# Density of states at the Fermi level and mean nearest-neighbour distance for a set of crystals of two elements

Calculated density of states at the Fermi level and mean nearest-neighbour distance are given for 11 crystals of two elements. The calculations used SCAN and were run in VASP. Unlike the other columns, the mean atomic mass is obtained from the formula and not computed.

| crystal | structure | mean atomic mass (u) | DOS at the Fermi level (states/eV per atom) | mean nearest-neighbour distance (Å) |
|---|---|---|---|---|
| BiO2 | fluorite | 80 | 0.70 | 2.3626 |
| SbO2 | fluorite | 51 | 0.45 | 2.2649 |
| TlPb | R-3m | 206 | 0.45 | 3.4753 |
| VN | wurtzite | 32 | 0.44 | 1.8569 |
| InPb | R-3m | 161 | 0.42 | 3.4330 |
| TaN | rock salt | 97 | 0.40 | 2.1915 |
| WC | P6_3mc | 98 | 0.37 | 1.9903 |
| NbC | rock salt | 52 | 0.35 | 2.2370 |
| PO2 | fluorite | 21 | 0.35 | 2.0420 |
| TaC | rock salt | 96 | 0.30 | 2.2229 |
| WSi2 | I4/mmm | 80 | 0.06 | 2.5835 |

Sorting the crystals by density of states at the Fermi level gives no systematic ordering of the mean nearest-neighbour distance.